Below are the maximum zone-centre phonon frequency without LO shift, electronic permittivity, birefringence and volume per atom of 9 crystals that contain oxygen. They were calculated with VASP, using LDA.

| crystal | structure | max. phonon at Γ, no LO shift (cm⁻¹) | electronic relative permittivity | birefringence, extraordinary less ordinary index | volume per atom (Å³) |
|---|---|---|---|---|---|
| KNbO3 | P4mm | 568.90 | 5.993 | -0.140 | 12.441 |
| ScAlO3 | R-3c | 776.87 | 4.616 | -0.086 | 9.166 |
| YScO3 | P3m1 | 571.38 | 4.851 | -0.066 | 11.754 |
| MgSiO3 | R-3 | 793.35 | 3.125 | -0.035 | 8.614 |
| BaNaZrTaO6 | F-43m | 894.17 | 4.963 | 0.000 | 13.323 |
| TiSnPb2O6 | I4/m | 785.88 | 7.108 | 0.011 | 12.424 |
| Sr3P2O8 | R-3m | 1055.65 | 3.238 | 0.011 | 12.198 |
| SiO2 | P4_2/mnm | 943.56 | 3.421 | 0.049 | 7.720 |
| SiO2 | rutile | 943.48 | 3.421 | 0.049 | 7.720 |

A higher birefringence generally went together with a higher maximum zone-centre phonon frequency without LO shift. SiO2 (rutile) was an exception when compared with Sr3P2O8. Its birefringence was higher, 0.049 against 0.011, and yet its maximum zone-centre phonon frequency without LO shift was lower, 943.48 cm⁻¹ against 1055.65 cm⁻¹.

LDA usually gives volumes slightly smaller than measured, and so densities slightly too high.